Calculated values of Young's modulus and Poisson's ratio follow for 7 crystals that contain palladium. Method: PET-OMat-S. Program: UPET.

| crystal | Young's modulus (GPa) | Poisson's ratio |
|---|---|---|
| NiPd2IrGe2 (P-4m2) | 113.4 | 0.383 |
| PdPtS2 (I4_122) | 75.1 | 0.378 |
| CuPd2Sn (P4/mmm) | 122.6 | 0.348 |
| Pd2PtWSi4 (Pm) | 158.3 | 0.334 |
| Ni3Pd2PtRu2 (Pmm2) | 219.9 | 0.322 |
| TiFePd (Imma) | 164.0 | 0.316 |
| Nb2Pd3S8 (Pbam) | 39.9 | 0.233 |

No clear pattern links the Poisson's ratio to the Young's modulus among these crystals. A calculated crystal is not necessarily one that can be made, and some of those here exist only on paper.